# Calculated mean nearest-neighbour distance, density and formation energy for crystals of three elements

We calculated the mean nearest-neighbour distance, density and formation energy of 17 crystals of three elements with PBEsol, using VASP. The table collects the results. The mean atomic mass is read off the formula. It is not an output of the calculations.

| crystal | mean nearest-neighbour distance (Å) | density (g/cm³) | mean atomic mass (u) | formation energy (eV/atom) |
|---|---|---|---|---|
| LiScTe2 (R3m) | 2.71 | 3.92 | 77 | -0.89 |
| GaAl3N4 (P6_3mc) | 1.90 | 4.01 | 26 | -1.29 |
| LiNbSe3 (C2/c) | 2.56 | 5.32 | 67 | -0.75 |
| In3SbAs2 (Cmc2_1) | 2.67 | 5.64 | 103 | -0.14 |
| YGa2N3 (Cmc2_1) | 1.99 | 5.71 | 45 | -0.93 |
| BSbN2 (P3m1) | 1.73 | 6.29 | 40 | 0.23 |
| LiYAg2 (P4/mmm) | 2.97 | 6.38 | 78 | -0.16 |
| Ag2SiO3 (Pmmn) | 1.83 | 6.41 | 49 | -1.34 |
| GaIn2N3 (Cc) | 2.02 | 6.75 | 57 | -0.20 |
| Na2W3O9 (P-3m1) | 2.03 | 7.16 | 53 | -2.25 |
| ZrHf3Se8 (P2/m) | 2.62 | 7.16 | 105 | -1.20 |
| Co4Si3Ge (Im-3m) | 2.41 | 7.53 | 49 | -0.40 |
| GePb3O8 (Immm) | 2.01 | 8.79 | 69 | -1.08 |
| HfMn6Ga6 (P6/mmm) | 2.52 | 8.82 | 71 | -0.21 |
| MnGaFe2 (Heusler) | 2.43 | 8.90 | 59 | -0.14 |
| HfCrO2 (P321) | 2.05 | 9.88 | 66 | -2.03 |
| Ir3WO8 (R-3) | 1.98 | 12.52 | 74 | -1.14 |

The mean nearest-neighbour distance ranges from 1.73 Å for BSbN2 up to 2.97 Å for LiYAg2. Crystals with a larger mean nearest-neighbour distance mostly have a higher mean atomic mass too. Co4Si3Ge and Ir3WO8 go against this. Co4Si3Ge has the larger mean nearest-neighbour distance, 2.41 Å to 1.98 Å, while its mean atomic mass of 49 u is lower than the 74 u of Ir3WO8.